# Table of formation energy and band gap for crystals of three elements

For 15 crystals of three elements I give here the formation energy and band gap. The values come from my own calculations with PBE+D3(BJ), run in SIESTA 5.4.2. The mean atomic mass in the table is not a result of the calculations. It follows directly from the formula.

| crystal | formation energy (eV/atom) | mean atomic mass (u) | band gap (eV) |
|---|---|---|---|
| Ga4InAs5 (R3m) | −0.2872 | 76.83 | 0.00 |
| Ga2SbAs (P-4m2) | −0.1892 | 84.03 | 0.00 |
| In4As3P (R3m) | −0.1956 | 89.38 | 0.00 |
| GaInTe2 (P-6m2) | −0.2860 | 109.94 | 0.19 |
| AlIn2Sb3 (I-4m2) | −0.0540 | 103.65 | 0.28 |
| Mg2PCl (R3m) | −0.8711 | 28.76 | 0.35 |
| ZnIn2Te4 (I-42m) | −0.2805 | 115.06 | 0.65 |
| Ga2SeS (C2/m) | −0.6732 | 62.62 | 1.24 |
| CsAuO (I4/mmm) | −0.9006 | 115.29 | 1.44 |
| MgZnO2 (Pmc2_1) | −2.1237 | 30.42 | 2.12 |
| CsAsO2 (Pbcm) | −1.5305 | 59.96 | 3.55 |
| RbAsO2 (Pbcm) | −1.5252 | 48.10 | 3.63 |
| K4IF3 (Pm-3m) | −2.3860 | 42.54 | 4.60 |
| Mg3P2O8 (P2_1/c) | −2.5747 | 20.22 | 5.12 |
| LiAlF4 (R-3m) | −3.3506 | 18.32 | 6.46 |

Among the crystals that contain indium, 5 in all, the band gap averages 0.22 eV. The remaining crystals average 2.85 eV. Where one crystal has a higher formation energy than another, its band gap is usually smaller. The band gap of AlIn2Sb3 is larger than that of Ga4InAs5 (0.28 eV against 0.00 eV), even though AlIn2Sb3 has the higher formation energy (−0.0540 eV/atom against −0.2872 eV/atom).